**Maximum atomic spin moment and gap between filled and empty levels for point defects in crystals that contain oxygen**

The maximum atomic spin moment and gap between filled and empty levels of 7 point defects in crystals that contain oxygen were calculated with DD-r2SCANH in the unnamed plane-wave code and are listed below. Before these calculations, the structures had been relaxed with r2SCAN.

| crystal | crystal structure | defect | max. spin moment of an atom (μB) | gap between filled and empty levels (eV) |
|---|---|---|---|---|
| WO3 | P6/mmm | 11.1% Ti | 0.4 | 0.2 |
| GaAgO2 | Pna2_1 | Zn-doped, cell of 32 atoms | 0.3 | 0.6 |
| LaGaSe2O | Pca2_1 | Ge-doped, cell of 40 atoms | 0.2 | 1.2 |
| LaTaO4 | Cmc2_1 | Ba-doped, cell of 24 atoms | 0.7 | 2.2 |
| MoO3 | P2_1/c | Si-doped, cell of 32 atoms | 0.8 | 2.5 |
| SiO2 | rutile | Au-doped, cell of 48 atoms | 0.5 | 3.8 |
| MgO | rock salt | Pt-doped, cell of 54 atoms | 1.4 | 5.4 |

Maximum atomic spin moment and gap between filled and empty levels mostly rise together: a larger maximum atomic spin moment usually means a larger gap between filled and empty levels. Counterexample: WO3 with 11.1% Ti and Ge-doped LaGaSe2O. Maximum atomic spin moment: 0.4 μB and 0.2 μB. Gap between filled and empty levels: 0.2 eV and 1.2 eV. So WO3 with 11.1% Ti has the larger maximum atomic spin moment and yet the smaller gap between filled and empty levels. Pt-doped MgO has the largest gap between filled and empty levels in the table, 5.4 eV, and WO3 with 11.1% Ti the smallest, 0.2 eV.